Table of Poisson's ratio and shear modulus for crystals that contain vanadium

Calculated here with GFN1-xTB in tblite 0.8.0: Poisson's ratio and shear modulus of 18 crystals that contain vanadium, one row per crystal. The mean atomic mass follows from the formula alone and is not an output of the runs.

```
crystal,structure,mean atomic mass (u),Poisson's ratio,shear modulus (GPa)
TiVC2,Imma,31,0.28,125.36
Ti2VC3,Immm,30,0.29,128.51
VW2MoS8,Pmm2,64,0.29,26.05
Ti2VCN2,C2,31,0.29,120.96
Ti4VC5,R-3m,30,0.29,132.23
HfV3C4,C2/m,47,0.28,106.28
V3CN2,C2/m,32,0.29,92.02
V4C3,Cmmm,34,0.30,82.08
ZrV3C4,Pm-3m,37,0.28,119.07
Ti2VCN2,C2/m,31,0.29,113.17
VGa3O7,R3m,34,0.39,24.63
V5CN4,I4/m,32,0.31,78.79
Nb7V,I4/mmm,88,0.35,41.60
VW3S8,Pmm2,72,0.28,29.17
TiVC2,Fd-3m,31,0.28,128.12
HfTiV2C2N2,P4/mmm,48,0.28,117.28
TiV2C3,Immm,31,0.28,124.13
HfV3C4,Pm-3m,47,0.29,113.33
```

Ti4VC5 has the highest shear modulus of the set, 132.23 GPa, while the lowest shear modulus is that of VGa3O7, 24.63 GPa. Set side by side, shear modulus and mean atomic mass mostly run against each other, a higher shear modulus going with a lower mean atomic mass.

Compared with V5CN4, HfTiV2C2N2 has a higher shear modulus, 117.28 GPa against 78.79 GPa, and nevertheless a higher mean atomic mass, 48 u against 32 u. Mean shear modulus: 112.95 GPa for the 14 crystals that contain carbon, 30.36 GPa for all others.